We calculated the electron affinity and band gap of 14 films with (10-10) faces with HSE06@PBE, using GPAW, and the results are listed below. All structures used here were first relaxed with PBEsol.

```
crystal,crystal structure,film,electron affinity (eV),band gap (eV)
Zn4Se3S(10-10),–,"14 Å, S at the surface",3.7,2.769
AlAs(10-10),wurtzite,17.4 Å,3.5,2.213
BaNaP(10-10),P-62m,6.8 Å,1.9,1.086
AlInO3(10-10),P6_3/mmc,5.6 Å,4.1,3.181
BeO(10-10),wurtzite,4.7 Å,1.2,7.061
SiGe(10-10),wurtzite,"13.6 Å, H-capped",3.3,1.339
NaLi2H3(10-10),P-3m1,10.5 Å,1.2,3.037
AlSb(10-10),wurtzite,11.3 Å,3.6,1.576
BP(10-10),wurtzite,11.0 Å,4.1,1.272
GaInO3(10-10),P6_3/mmc,5.8 Å,4.7,2.874
Ca2HN(10-10),P-3m1,12.0 Å,1.3,1.466
MgZnO2(10-10),R-3m,5.2 Å,3.1,2.295
LuF3(10-10),P-3m1,16.5 Å,1.6,9.838
CaMgO2(10-10),R-3m,5.5 Å,2.0,3.726
```

We do not see any clear link between band gap and electron affinity for these crystals. Averaged over the 3 crystals that contain aluminium, the electron affinity is 3.7 eV, compared with 2.6 eV for the rest.